For 12 crystals of space group P4/mmm, the degrees of spin polarisation near the Fermi level were calculated with r2SCAN, using VASP, and the results are collected in the following table. The calculations were performed on structures previously relaxed with PBE. Unlike the other columns, the mean atomic mass is obtained from the formula alone and was not calculated.

\begin{tabular}{lrr}
\hline
crystal & mean atomic mass (u) & degree of spin polarisation (\%) \\
\hline
Fe3Co2Pt & 80.08 & 46 \\
Zn2FePd & 73.26 & 37 \\
BaRu2PbO6 & 64.27 & 56 \\
SrFeSe2N & 63.08 & 46 \\
Sr2RuBiO6 & 58.13 & 46 \\
SmY2ClO4 & 53.45 & 100 \\
BaSrRu2O6 & 52.31 & 62 \\
La2TiMnO6 & 47.66 & 23 \\
KLaRu2O6 & 47.61 & 62 \\
BaFe2SnO6 & 46.37 & 41 \\
Ba2VSiO6 & 44.97 & 100 \\
LiCoO2 & 24.47 & 26 \\
\hline
\end{tabular}

For the crystals listed here, the degree of spin polarisation near the Fermi level cannot be predicted from the mean atomic mass in any clear way. The crystals La2TiMnO6 and KLaRu2O6 have nearly the same mean atomic mass (47.66 u and 47.61 u), yet their values of degree of spin polarisation near the Fermi level differ clearly: 23 % against 62 %.